**Outward shift of the neighbours, density of states near the Fermi level and defect formation energy for a set of point defects in crystals that contain niobium**

The table below lists the outward shift of the neighbours, density of states near the Fermi level and defect formation energy of 17 point defects in crystals that contain niobium, as calculated with r2SCAN in VASP.

```
crystal	crystal structure	defect	mean outward shift of neighbours (Å)	DOS within 0.4 eV of the Fermi level (states/eV per atom)	defect formation energy (eV)
NbAlCuRu	Pmmm	Ru vacancy, cell of 31 atoms	-0.1	0.55	1.9
TaNbAl12Mo2	Pmmm	Al vacancy (site 2 of 6), cell of 31 atoms	0.0	0.28	1.1
TiNbN2	I4_1/amd	N vacancy, cell of 31 atoms	0.0	0.45	2.2
Nb3Ir	Pm-3n	Nb vacancy, cell of 31 atoms	0.0	0.71	2.7
NbW4	I4/mmm	Nb vacancy, cell of 24 atoms	0.0	0.56	5.1
TiNbC2	P4/mmm	Ti-on-Nb antisite, cell of 32 atoms	0.0	0.28	-0.6
NbVC2	R-3m	Nb vacancy, cell of 27 atoms	0.0	0.37	4.3
TaNb2N3	P-6m2	Nb-on-Ta antisite, cell of 24 atoms	0.0	0.09	-0.1
TiTa2NbC4	R3m	Nb-on-Ta antisite (site 1 of 2), cell of 32 atoms	0.0	0.31	0.1
TiNb7N8	Pmm2	N vacancy (site 1 of 4), cell of 31 atoms	0.0	0.28	3.2
Nb2CN	Imma	C vacancy (site 2 of 2), cell of 31 atoms	0.0	0.34	0.2
Ti4Nb3Al9	P4/mmm	Nb-on-Al antisite (next to 8 Al and 4 Ti), cell of 32 atoms	0.0	0.57	-0.8
Ta2NbC3	P-3m1	C vacancy (next to 3 Nb and 3 Ta), cell of 23 atoms	0.0	0.35	0.7
NbAlRu2	Heusler	Nb-on-Ru antisite, cell of 32 atoms	0.0	0.32	2.6
TaNbC2	P2/m	Nb vacancy (site 2 of 2), cell of 23 atoms	0.0	0.29	4.3
TiTa3Nb2C3	Cm	C vacancy (next to 1 Nb and 5 Ta), cell of 26 atoms	0.0	0.47	3.1
Ti2TaNbRu4	R-3m	Ru-on-Ta antisite, cell of 32 atoms	0.1	0.72	1.1
```

The defect formation energy and the density of states near the Fermi level show no discernible correlation here. The defect formation energy is highest for the Nb vacancy in NbW4, at 5.1 eV, and lowest for the Nb-on-Al antisite in Ti4Nb3Al9, at -0.8 eV.